## Maximum zone-centre phonon frequency without LO shift, mean nearest-neighbour distance and minimum optical phonon frequency of crystals that contain antimony

For 11 crystals that contain antimony, the table gives the maximum zone-centre phonon frequency without LO shift, mean nearest-neighbour distance and minimum optical phonon frequency as calculated in CP2K at the PBE+D3(BJ) level.

```
crystal     structure  max. phonon at Γ, no LO shift (cm⁻¹)  mean nearest-neighbour distance (Å)  min. optical phonon at Γ (cm⁻¹)
InTlSbN          P3m1                                 487.8                                 2.41                               27
Al2SbP            R3m                                 420.1                                 2.44                               70
Al4Sb2AsP          Cm                                 414.6                                 2.47                               56
Al4SbAs3         Pmm2                                 378.2                                 2.48                               67
Al2GaSbAs2       Imm2                                 352.5                                 2.49                              -34
AlSb2As3        I-4m2                                 347.8                                 2.61                              -26
In3SbP2          Imm2                                 316.7                                 2.60                               44
Sb2S3            R-3m                                 292.2                                 2.72                               62
In2CuSbS2       I-4m2                                 283.2                                 2.49                              -40
GaInSb2           R3m                                 202.6                                 2.72                               41
Sb2TeSe2          R3m                                 191.2                                 2.92                               54
```

Crystals with a higher maximum zone-centre phonon frequency without LO shift mostly have a smaller mean nearest-neighbour distance. The tendency does not hold for AlSb2As3 and In2CuSbS2. Although AlSb2As3 has a higher maximum zone-centre phonon frequency without LO shift (347.8 cm⁻¹ against 283.2 cm⁻¹), its mean nearest-neighbour distance of 2.61 Å is larger than the 2.49 Å of In2CuSbS2. Sb2TeSe2 has the largest mean nearest-neighbour distance in the table, 2.92 Å, and InTlSbN has the smallest mean nearest-neighbour distance, 2.41 Å.

Read a negative phonon frequency in this table as an imaginary one. An imaginary frequency means that this form of the structure is not stable.